Elastic constant C11 and lattice parameter c for crystals of space group P6_3/mcm

Below are elastic constant C11 and lattice parameter c for 7 crystals of space group P6_3/mcm. The values were computed with r2SCAN, using the unnamed code.

```
crystal  C11 (GPa)  c (Å)
Zr5Sn3      203.02  5.800
Lu5Sn3      159.27  6.360
Th5Sn3      137.24  6.482
Ba3O         23.53  6.911
Ba3N         21.59  7.033
Ba3P         17.44  8.095
Ba3C         13.65  7.320
```

The table shows a tendency toward a lower elastic constant C11 in crystals with a larger lattice parameter c. Against the tendency: lattice parameter c 8.095 Å for Ba3P and 7.320 Å for Ba3C, elastic constant C11 17.44 GPa and 13.65 GPa. The elastic constant C11 of Ba3P is thus higher despite its larger lattice parameter c.